### Calculated minimum direct gap, ionisation energy and electron affinity of films with (11-20) faces

For 8 films with (11-20) faces, the table lists minimum direct gap, ionisation energy and electron affinity as calculated at the r2SCAN level in VASP. Structural relaxation was done separately, with PBE, before these runs.

| crystal | crystal structure | film | minimum direct gap (eV) | ionisation energy (eV) | electron affinity (eV) |
|---|---|---|---|---|---|
| ScAlN2(11-20) | P3m1 | 10.0 Å | 2.6 | 4.40 | 1.8 |
| Cd2HgSeS2(11-20) | P3m1 | 6.4 Å | 1.6 | 5.92 | 4.3 |
| Al2AsP(11-20) | P3m1 | 7.9 Å | 2.1 | 5.94 | 3.8 |
| Sr2H3I(11-20) | P-3m1 | 10.6 Å | 2.8 | 3.79 | 1.0 |
| Ca2Zn2SeS3(11-20) | P3m1 | 4.2 Å | 3.2 | 5.81 | 2.7 |
| Al2PN(11-20) | P3m1 | 5.2 Å | 2.0 | 5.59 | 3.8 |
| AlAs(11-20) | wurtzite | 10.1 Å | 2.1 | 5.73 | 3.8 |
| LiTaO3(11-20) | R3c | 7.8 Å | 3.5 | 7.33 | 3.9 |

As a rule, a higher ionisation energy goes with a larger electron affinity in this table, with some exceptions. Ca2Zn2SeS3(11-20) goes against this. Its ionisation energy is higher than that of Al2PN(11-20) (5.81 eV against 5.59 eV), yet its electron affinity is smaller (2.7 eV against 3.8 eV).

Of all entries, LiTaO3(11-20) shows the highest ionisation energy (7.33 eV) and Sr2H3I(11-20) the lowest (3.79 eV). Cd2HgSeS2(11-20) and Ca2Zn2SeS3(11-20) have nearly the same ionisation energy (5.92 eV and 5.81 eV) but clearly different electron affinity (4.3 eV and 2.7 eV).